## Calculated gap between filled and empty levels and change in volume per atom of point defects in crystals that contain barium

The table covers 8 point defects in crystals that contain barium. Each row gives gap between filled and empty levels and change in volume per atom as calculated with HSE06, using VASP 6.6.1.

| crystal | crystal structure | defect | gap between filled and empty levels (eV) | change in volume (%) |
|---|---|---|---|---|
| BaSnO3 | cubic perovskite | 16.7% S | 1.31 | 12.262 |
| Ba3SrTa2O9 | P6_3/m | Se-doped, cell of 30 atoms | 3.44 | 3.143 |
| BaB6 | Pm-3m | La-doped, cell of 56 atoms | 0.00 | -1.323 |
| BaTiO3 | R3m | 25% Si | 4.57 | 5.088 |
| Ba3V2O8 | R-3m | 12.5% P | 1.19 | 16.212 |
| BaMgF4 | Cmc2_1 | 12.5% Cl | 7.43 | 13.838 |
| Ba2MgAs2 | Cmc2_1 | Cs-doped, cell of 30 atoms | 0.00 | 0.952 |
| BaTe | CsCl type | Br-doped, cell of 32 atoms | 0.00 | -0.894 |

On the whole, the change in volume per atom rises with the gap between filled and empty levels: where the gap between filled and empty levels is larger, the change in volume per atom tends to be larger too. Against this tendency, BaTiO3 with 25% Si has a larger gap between filled and empty levels than Ba3V2O8 with 12.5% P (4.57 eV against 1.19 eV) and yet a smaller change in volume per atom (5.088 % against 16.212 %).